Table of volume per atom, band gap on the k-point mesh and maximum atomic spin moment for crystals that contain gallium

The table below gives the volume per atom, band gap on the k-point mesh and maximum atomic spin moment of 10 crystals that contain gallium, calculated with PBE+U in VASP. A gap below 0.1 eV counts as zero. The mean atomic mass in the table is not a calculated result. It follows directly from the chemical formula. Keep in mind that such calculations say nothing about whether every one of these crystals can actually be made, and some are known only on paper.

| crystal | structure | volume per atom (Å³) | gap on the k-point mesh (eV) | mean atomic mass (u) | max. spin moment of an atom (μB) |
|---|---|---|---|---|---|
| EuGa2Te4 | Cccm | 33.85 | 0.35 | 114.5 | 6.75 |
| EuGa3Pd | Cmcm | 20.48 | 0.00 | 93.5 | 6.72 |
| Eu2Ga12Ni | P4/nbm | 19.75 | 0.00 | 80.0 | 6.72 |
| Eu2Al2GaGe4 | Cmce | 21.29 | 0.00 | 79.8 | 6.71 |
| EuMn2Ga2Co | P6/mmm | 17.12 | 0.00 | 76.7 | 6.77 |
| Gd5Al9Ga6 | R-3m | 19.77 | 0.00 | 72.4 | 6.93 |
| Ba2GaFeO5 | Ima2 | 15.10 | 2.24 | 53.4 | 4.22 |
| La3VGa5O14 | P321 | 13.36 | 1.50 | 45.2 | 1.02 |
| BaGa2Fe2O7 | C2/c | 15.90 | 3.09 | 41.7 | 4.19 |
| LiMnGaF6 | P321 | 11.91 | 3.73 | 27.3 | 4.69 |

Here mean atomic mass and band gap on the k-point mesh tend to go in opposite directions: where the mean atomic mass is higher, the band gap on the k-point mesh is mostly smaller. The tendency does not hold everywhere. Take EuGa2Te4 and Eu2Al2GaGe4: EuGa2Te4 has the higher mean atomic mass, 114.5 u against 79.8 u, but its band gap on the k-point mesh of 0.35 eV is larger than the 0.00 eV of Eu2Al2GaGe4.